We calculated the minimum optical phonon frequency and volume per atom of 10 crystals of space group R3m with SevenNet-l3i5+D3(BJ), using SevenNet 0.13.0, and the results are collected in the table.

| crystal | min. optical phonon at Γ (cm⁻¹) | volume per atom (Å³) |
|---|---|---|
| GaInCdO4 | 63.0 | 13.08 |
| BiSbTe2Se | 39.6 | 30.63 |
| Cs2SnI3Cl3 | 13.1 | 38.39 |
| WSeS | 163.9 | 18.17 |
| Cs2GeI3Cl3 | 22.9 | 36.43 |
| Cs2PbI3Cl3 | 12.4 | 38.51 |
| GaInSe2 | 33.7 | 26.91 |
| Ti3CO8 | -171.5 | 19.98 |
| Cd2SeS | 33.3 | 26.97 |
| Si4SnC5 | 97.4 | 11.38 |

On the whole, crystals with a larger volume per atom have a lower minimum optical phonon frequency, though there are exceptions. One exception is BiSbTe2Se compared with Ti3CO8. Although the volume per atom of BiSbTe2Se is larger, at 30.63 Å³ against 19.98 Å³, its minimum optical phonon frequency of 39.6 cm⁻¹ is higher than the -171.5 cm⁻¹ of Ti3CO8. Consider the series Cs2GeI3Cl3 22.9 cm⁻¹, Cs2SnI3Cl3 13.1 cm⁻¹, Cs2PbI3Cl3 12.4 cm⁻¹. Only one element changes, moving down its group, and each step brings a smaller value of the minimum optical phonon frequency. The minimum optical phonon frequency spans from -171.5 cm⁻¹ for Ti3CO8 up to 163.9 cm⁻¹ for WSeS.

One point about the table: negative values are the usual way of writing imaginary frequencies, and their presence means the structure is not stable in this form.